# Elastic constant C33 and Poisson's ratio of crystals that contain niobium

The table lists the elastic constant C33 and Poisson's ratio of 9 crystals that contain niobium, calculated with PET-OMAD-S in UPET.

```
crystal,structure,C33 (GPa),Poisson's ratio
NbN,WC type,679.11,0.2392
Ta2NbC3,I4/mmm,605.34,0.2821
Ta2NbN3,P-6,602.67,0.2537
Ti2NbCN2,P3m1,443.09,0.2458
TaNbN,P4/nmm,349.32,0.3197
NbAlIr2,P4/mmm,346.88,0.2911
Nb2BiPS4,P-3m1,236.66,0.3471
Ta2Nb,CdI2 type,200.87,0.4140
NbCu3S4,I-42m,106.96,0.4148
```

Crystals with a higher elastic constant C33 mostly have a lower Poisson's ratio. Ta2NbC3 and Ti2NbCN2 go the other way. Ta2NbC3 has the higher elastic constant C33, 605.34 GPa against 443.09 GPa, and still its Poisson's ratio is higher, 0.2821 against 0.2458. Splitting the table, the 4 crystals that contain nitrogen give a mean Poisson's ratio of 0.2646, the remaining ones 0.3498.